**Band gaps computed for crystals of four elements**

For 9 crystals of four elements we calculated the band gaps with SCAN, using VASP, and the results are collected in the table below. Before the calculations, the structures were relaxed with a different method, PBE. The mean atomic mass listed in the table is taken from the formula rather than from the calculations.

| crystal | structure | mean atomic mass (u) | band gap (eV) |
|---|---|---|---|
| YbMnCrBi2 | P3m1 | 139.59 | 0.0 |
| Zr2ZnInPd | Cmmm | 93.81 | 0.0 |
| RbK3Te4Se | R3m | 88.01 | 1.0 |
| NiPdPt2Si4 | Pm | 83.45 | 0.0 |
| BaTiTe2H2 | Pmm2 | 73.74 | 0.4 |
| LaLu2FeO6 | Amm2 | 64.07 | 1.6 |
| Ti3Co3Si2Ge | P-6 | 49.91 | 0.0 |
| LaTi2AgO6 | P4/mmm | 43.85 | 2.2 |
| Ga3InB4O12 | R32 | 27.96 | 2.8 |

The band gap tends to run against the mean atomic mass, being smaller for most crystals whose mean atomic mass is higher. A counterexample is RbK3Te4Se, whose mean atomic mass (88.01 u) is higher than that of Ti3Co3Si2Ge (49.91 u) but whose band gap (1.0 eV) is larger than the value for Ti3Co3Si2Ge (0.0 eV).